## The effective hole mass, band gap and effective electron mass of crystals that contain lithium

Using PBE in Quantum ESPRESSO, I worked out the effective hole mass, band gap and effective electron mass for 8 crystals that contain lithium, and these calculated values make up the table below.

\begin{tabular}{lrrrr}
\hline
crystal & structure & hole mass (mₑ) & band gap (eV) & electron mass (mₑ) \\
\hline
NaLi3H4 & Pmmm & 0.7 & 3.33 & 0.38 \\
LiInF2 & P4/mmm & 0.2 & 0.78 & 0.20 \\
Li4Zn4As3P & P-43m & 0.1 & 0.75 & 0.06 \\
NaLiSeS & P3m1 & 1.3 & 0.62 & 0.34 \\
Li2NbSbO6 & R-3 & 2.2 & 2.67 & 0.69 \\
LiCuO & Cmme & 0.8 & 1.13 & 0.53 \\
LiAgCl2 & Pmn2\_1 & 1.9 & 2.39 & 0.44 \\
Li2Zn2AsP & R3m & 0.2 & 0.92 & 0.09 \\
\hline
\end{tabular}

NaLi3H4 comes out with the largest band gap in the table, 3.33 eV, whilst NaLiSeS has the smallest band gap, 0.62 eV. The data suggest that the effective electron mass tends to increase with the band gap, even if not every crystal follows this. NaLi3H4 and LiCuO are a case where the tendency fails, since NaLi3H4 has the larger band gap (3.33 eV compared with 1.13 eV) but an effective electron mass that is smaller (0.38 mₑ compared with 0.53 mₑ).